# A table of computed density and volume per atom for crystals that contain palladium

We calculated the density and volume per atom of 12 crystals that contain palladium with PBE. The runs were done in VASP 6.6.1. The table below collects the results. Unlike the other columns, the mean atomic mass comes from the formula.

```
crystal       structure  mean atomic mass (u)  density (g/cm³)  volume per atom (Å³)
PdB3              P-6m2                    35             6.59                   8.7
NbPdSe3          P6/mmm                    87             5.42                  26.7
ZrPdSi4           F-43m                    52             5.72                  15.0
BePd3B            Pm-3m                    68             8.21                  13.7
PdC                Cmcm                    59             8.72                  11.3
Al3Pd             P-6m2                    47             4.50                  17.3
ZrPdSe4          I4/mmm                    86             5.55                  25.6
Li3YPdIr3          R-3m                    99            10.84                  15.2
Pd2Ge      antifluorite                    95             9.31                  17.0
Ga2PdS2          P4/mbm                    62             5.55                  18.6
Al3Pd2Si         P4/mmm                    54             4.27                  20.9
Mn2PdCl          P4/mmm                    63             6.05                  17.3
```

We observe an inverse trend between the density and the volume per atom. Exceptions may occur. Compare Li3YPdIr3 with PdB3. The density is higher for Li3YPdIr3 (10.84 g/cm³ against 6.59 g/cm³). The volume per atom is larger for Li3YPdIr3 (15.2 Å³ against 8.7 Å³). Of Li3YPdIr3 and PdB3, Li3YPdIr3 has the larger volume per atom, yet it is the denser of the two. Its atoms are heavier on average, 99 u against 35 u. Density is the mean atomic mass divided by the volume per atom. The heavier atoms of Li3YPdIr3 therefore account for the difference.